**Computed values for point defects in crystals that contain oxygen: change in volume per atom and distance to the site's neighbours**

This table covers 9 point defects in crystals that contain oxygen. For each, the change in volume per atom and distance to the site's neighbours were computed with PET-OMat-S. UPET was used.

| crystal | crystal structure | defect | change in volume (%) | mean distance to neighbours (Å) |
|---|---|---|---|---|
| GeSnO4 | P-42_1m | 12.5% V | -1.285 | 1.98 |
| HfTiO4 | P2_12_12 | Bi-doped, cell of 24 atoms | 5.122 | 2.25 |
| Li3PO4 | P-43n | Hg-doped, cell of 32 atoms | 7.068 | 2.55 |
| Y3TiO6 | P-62m | 16.7% P | 10.902 | 2.27 |
| Mg3In2SiO8 | Cm | Br-doped, cell of 28 atoms | 11.653 | 2.43 |
| CaPtB2O6 | R-3 | In-doped, cell of 40 atoms | 1.883 | 2.17 |
| Mg2SiO4 | Cmc2_1 | Sb-doped, cell of 42 atoms | 5.254 | 2.11 |
| Al3InO6 | R3 | Zn-doped, cell of 40 atoms | 2.177 | 2.10 |
| ZrTi2Pb3O9 | P4mm | Sb-doped, cell of 30 atoms | -1.896 | 2.19 |

At the top of the range in change in volume per atom stands Br-doped Mg3In2SiO8, with 11.653 %. At the bottom stands Sb-doped ZrTi2Pb3O9, with -1.896 %. When the crystals are compared, a larger distance to the site's neighbours is usually matched by a larger change in volume per atom. Against this tendency, the change in volume per atom of Sb-doped ZrTi2Pb3O9 (-1.896 %) is smaller than that of Zn-doped Al3InO6 (2.177 %), although Sb-doped ZrTi2Pb3O9 has a larger distance to the site's neighbours (2.19 Å against 2.10 Å). Compare Bi-doped HfTiO4 and Y3TiO6 with 16.7% P. Their distance to the site's neighbours is close (2.25 Å, 2.27 Å). Their change in volume per atom clearly differs (5.122 %, 10.902 %).